For 7 iron-doped crystals that contain cobalt, the table gives maximum atomic spin moment, substitution energy and density of states near the Fermi level. The values come from r2SCAN calculations that I run in the unnamed plane-wave code.

```
crystal,crystal structure,defect,max. spin moment of an atom (μB),substitution energy (eV),DOS within 0.4 eV of the Fermi level (states/eV per atom)
MnAlCo2,Heusler,"Fe-doped, cell of 32 atoms",2.955,-0.15,0.68
CoNiB,Ima2,"Fe-doped, cell of 24 atoms",2.708,-0.22,0.66
Co2Si,Pnma,"Fe-doped, cell of 24 atoms",2.354,0.39,0.64
MnCo2Sn,Heusler,"Fe-doped, cell of 32 atoms",3.512,0.81,0.51
Al4CoNi3,P4/mmm,"Fe-doped, cell of 64 atoms",1.211,0.72,0.39
CoSi2,fluorite,"Fe-doped, cell of 48 atoms",2.734,1.09,0.36
HfCo2Sn,Heusler,"Fe-doped, cell of 32 atoms",1.276,0.86,0.30
```

The density of states near the Fermi level ranges from 0.30 states/eV per atom for Fe-doped HfCo2Sn up to 0.68 states/eV per atom for Fe-doped MnAlCo2. The substitution energy and the density of states near the Fermi level mostly run against each other. A higher substitution energy usually comes with a lower density of states near the Fermi level. Fe-doped MnAlCo2 and Fe-doped CoNiB go against this: Fe-doped MnAlCo2 has the higher substitution energy (−0.15 eV against −0.22 eV), yet its density of states near the Fermi level is higher, 0.68 states/eV per atom against 0.66 states/eV per atom.